The table lists Poisson's ratio, density and formation energy for 10 crystals of space group C2/m. All values were calculated at the PET-MAD-S 1.6 level with UPET 0.3.1.

| crystal | Poisson's ratio | density (g/cm³) | formation energy (eV/atom) |
|---|---|---|---|
| Cu5AuSn6 | 0.35 | 8.749 | −0.0043 |
| GaIn2Sb2As | 0.33 | 6.874 | −0.0232 |
| WMo2N3 | 0.26 | 11.585 | −0.4469 |
| NaCu3S2 | 0.34 | 4.686 | −0.5321 |
| Mg2CdC3N6 | 0.33 | 3.344 | −0.5642 |
| TaNbC2 | 0.27 | 11.030 | −0.7208 |
| ZrTa5C6 | 0.25 | 12.964 | −0.7866 |
| Hf2Ta3C5 | 0.24 | 13.770 | −0.9051 |
| ZrNb3N4 | 0.31 | 7.903 | −1.3628 |
| YSc4AlN6 | 0.20 | 4.598 | −1.9502 |

The highest Poisson's ratio in the table belongs to Cu5AuSn6, at 0.35. The lowest belongs to YSc4AlN6, at 0.20. The Poisson's ratio tends to follow the formation energy. Higher values of one mostly come with higher values of the other. WMo2N3 and Mg2CdC3N6 go against this tendency. WMo2N3 has the higher formation energy (−0.4469 eV/atom against −0.5642 eV/atom), but its Poisson's ratio is lower (0.26 against 0.33). The 3 crystals that contain tantalum have a mean Poisson's ratio of 0.25. The others average 0.30.